# Calculated shear modulus and transverse speed of sound of crystals of four elements

Calculations with r2SCAN in GPAW give the shear modulus and transverse speed of sound of the 17 crystals of four elements listed below. No calculation enters the mean atomic mass, which is fixed by the formula of each crystal.

```json
[
  {"crystal": "Be2GaCuS4", "structure": "I-42m", "shear modulus (GPa)": 50.83, "mean atomic mass (u)": 35, "transverse speed of sound (km/s)": 3.8},
  {"crystal": "Al3GaSbAs3", "structure": "R3m", "shear modulus (GPa)": 41.55, "mean atomic mass (u)": 62, "transverse speed of sound (km/s)": 3.1},
  {"crystal": "Al2Ga2SbAs3", "structure": "Cmm2", "shear modulus (GPa)": 42.06, "mean atomic mass (u)": 67, "transverse speed of sound (km/s)": 3.0},
  {"crystal": "AlInAsP", "structure": "P3m1", "shear modulus (GPa)": 37.68, "mean atomic mass (u)": 62, "transverse speed of sound (km/s)": 3.0},
  {"crystal": "SrLi2GeS4", "structure": "I-42m", "shear modulus (GPa)": 25.36, "mean atomic mass (u)": 38, "transverse speed of sound (km/s)": 2.9},
  {"crystal": "Zn2GeSnAs4", "structure": "I-4", "shear modulus (GPa)": 39.86, "mean atomic mass (u)": 78, "transverse speed of sound (km/s)": 2.7},
  {"crystal": "Ga2AgAsS2", "structure": "I-4m2", "shear modulus (GPa)": 27.42, "mean atomic mass (u)": 64, "transverse speed of sound (km/s)": 2.4},
  {"crystal": "AlGaInSb3", "structure": "P3m1", "shear modulus (GPa)": 29.02, "mean atomic mass (u)": 96, "transverse speed of sound (km/s)": 2.4},
  {"crystal": "Zn2Hg2SeS3", "structure": "Pmm2", "shear modulus (GPa)": 21.83, "mean atomic mass (u)": 88, "transverse speed of sound (km/s)": 1.9},
  {"crystal": "In2AgAsSe2", "structure": "I-4m2", "shear modulus (GPa)": 17.28, "mean atomic mass (u)": 95, "transverse speed of sound (km/s)": 1.8},
  {"crystal": "NaLiPtH4", "structure": "I-4m2", "shear modulus (GPa)": 13.79, "mean atomic mass (u)": 33, "transverse speed of sound (km/s)": 1.7},
  {"crystal": "Cd4Te2SeS", "structure": "Pm", "shear modulus (GPa)": 15.24, "mean atomic mass (u)": 102, "transverse speed of sound (km/s)": 1.7},
  {"crystal": "GaCuHg2Te4", "structure": "I-4", "shear modulus (GPa)": 19.44, "mean atomic mass (u)": 131, "transverse speed of sound (km/s)": 1.7},
  {"crystal": "Cd2Hg2SeS3", "structure": "Pmm2", "shear modulus (GPa)": 15.18, "mean atomic mass (u)": 100, "transverse speed of sound (km/s)": 1.6},
  {"crystal": "NaAlCd2Te4", "structure": "I-42m", "shear modulus (GPa)": 10.92, "mean atomic mass (u)": 98, "transverse speed of sound (km/s)": 1.5},
  {"crystal": "GaAgHg2Te4", "structure": "I-4", "shear modulus (GPa)": 15.45, "mean atomic mass (u)": 136, "transverse speed of sound (km/s)": 1.5},
  {"crystal": "GaAuHg2Te4", "structure": "I-4", "shear modulus (GPa)": 16.55, "mean atomic mass (u)": 147, "transverse speed of sound (km/s)": 1.5}
]
```

The shear modulus ranges from 10.92 GPa for NaAlCd2Te4 to 50.83 GPa for Be2GaCuS4. The transverse speed of sound and the shear modulus tend to rise together: a higher transverse speed of sound usually comes with a higher shear modulus. The tendency does not hold for NaLiPtH4 and GaAuHg2Te4. The transverse speed of sound of NaLiPtH4 is higher (1.7 km/s against 1.5 km/s), but its shear modulus is lower (13.79 GPa against 16.55 GPa). The trend also fails for SrLi2GeS4 relative to AlGaInSb3. Although its transverse speed of sound is higher (2.9 km/s versus 2.4 km/s), SrLi2GeS4 has a shear modulus of 25.36 GPa, which is lower than the 29.02 GPa of AlGaInSb3. For the shear modulus, the mean is 13.78 GPa over the 3 crystals that contain cadmium and 28.44 GPa over all others. Along GaCuHg2Te4 19.44 GPa, GaAgHg2Te4 15.45 GPa, GaAuHg2Te4 16.55 GPa, where a single element moves down its group, the shear modulus follows no monotonic course.

Not all of these crystals are necessarily accessible. Calculations like these cannot decide that, and some structures exist only on paper.